Listed below are 8 films with (100) faces together with their density of states near the Fermi level and work function. These quantities were computed with optB88-vdW, and the calculations were run in SIESTA. Prior to these calculations, the structures were relaxed with r2SCAN.

| crystal | crystal structure | film | DOS within 0.2 eV of the Fermi level (states/eV per atom) | work function (eV) |
|---|---|---|---|---|
| PtSi(100) | Pnma | 13.9 Å | 0.3 | 5.06 |
| SrPd2Ge2(100) | I4/mmm | 6.6 Å | 0.5 | 3.45 |
| Lu2InPd2(100) | P4/mbm | 11.4 Å | 0.6 | 3.16 |
| InNiPdSb(100) | Pmn2_1 | 5.5 Å | 0.6 | 4.22 |
| CoIrSiGe(100) | P2_1 | 4.6 Å | 0.6 | 4.68 |
| RuC2(100) | Pmmn | 6.4 Å | 0.7 | 4.73 |
| YPd2Ge2(100) | I4/mmm | 6.3 Å | 0.8 | 4.15 |
| AlWMo(100) | I4mm | 4.8 Å | 1.0 | 3.76 |

Of all the entries, AlWMo(100) shows the highest density of states near the Fermi level (1.0 states/eV per atom), while PtSi(100) shows the lowest density of states near the Fermi level (0.3 states/eV per atom). The values given here reveal no systematic dependence of the work function on the density of states near the Fermi level.